### Table of minimum direct gap, ionisation energy and electron affinity for films with (110) faces

This table covers 16 films with (110) faces. For each, it gives the minimum direct gap, ionisation energy and electron affinity. We calculated them with r2SCAN in VASP 6.6.1. These calculations start from structures relaxed beforehand with PBE.

```
crystal	crystal structure	film	minimum direct gap (eV)	ionisation energy (eV)	electron affinity (eV)
HfSiO4(110)	I4_1/amd	7.0 Å	4.737	8.22	3.5
Rb2BrCl(110)	P4/mmm	5.8 Å	4.696	5.71	1.0
Al2O3(110)	C2/m	11.4 Å	3.996	6.74	2.8
KI(110)	CsCl type	9.2 Å	3.689	5.22	1.5
BN(110)	zinc blende	12.8 Å	3.667	6.93	3.8
MgSiN2(110)	I-42d	9.8 Å	3.232	5.53	2.5
BaSe(110)	rock salt	4.7 Å	3.006	4.45	1.4
ScAlN2(110)	P4/mmm	6.5 Å	1.670	3.77	2.1
CdSe(110)	zinc blende	11.0 Å	1.605	5.97	4.4
SiGe(110)	zinc blende	15.8 Å, H-capped	1.150	4.61	3.5
InSb(110)	zinc blende	9.3 Å	0.983	4.80	3.9
HgTe(110)	–	7 Å, Te at the surface	0.931	5.15	4.2
AlAs(110)	zinc blende	6.1 Å	0.835	5.60	5.0
Mg2Pb(110)	antifluorite	4.9 Å	0.489	3.77	3.3
FeN(110)	zinc blende	6.0 Å	0.270	5.28	5.1
Sn3H(110)	–	14 Å, H-capped, H at the surface	0.176	4.61	4.4
```

Crystals with a larger electron affinity mostly have a smaller minimum direct gap. HfSiO4(110) and BaSe(110) go against this trend. HfSiO4(110) has the larger electron affinity of the two, 3.5 eV against 1.4 eV. Yet its minimum direct gap is larger: 4.737 eV against 3.006 eV. CdSe(110) and Mg2Pb(110) also break the trend. CdSe(110) has the larger electron affinity, 4.4 eV compared with 3.3 eV. But its minimum direct gap, 1.605 eV, is larger than the 0.489 eV of Mg2Pb(110). In this table, the minimum direct gap of HfSiO4(110) is the largest, at 4.737 eV. That of Sn3H(110) is the smallest, at 0.176 eV.